Using CP2K with revPBE+D3(BJ), we calculated the density and lattice parameter a of 18 crystals of space group P3m1. The results are tabulated here.

```
crystal       density (g/cm³)  a (Å)
Al2AsP                  3.165   3.89
InB2AsP2                4.858   3.42
GeSn3C2                 6.337   3.77
In2Se3                  5.292   4.17
Si3Ge2SnC2              4.638   3.58
Al3As2P                 3.396   3.92
Hg2GeSnO5               8.607   3.13
Ge11Sn5                 5.483   4.20
ZnSnN2                  6.425   3.39
ZnCd3Hg2Se5S            6.284   4.22
In2AsP                  5.191   4.22
ZnSiN2                  4.871   3.03
CdHgTeSe                6.846   4.46
Al3SbPN                 3.739   3.65
SrHg2SnO5               8.699   3.55
Hg2SnPbO5               9.380   3.40
Zn5CdSeS5               4.556   3.86
Al2InAsP2               3.803   3.96
```

Within this table, density gives little indication of lattice parameter a. Across the set, lattice parameter a spans 3.03 Å (ZnSiN2) to 4.46 Å (CdHgTeSe). A mean lattice parameter a of 4.18 Å is found for the 4 crystals that contain selenium. The remaining crystals average 3.65 Å.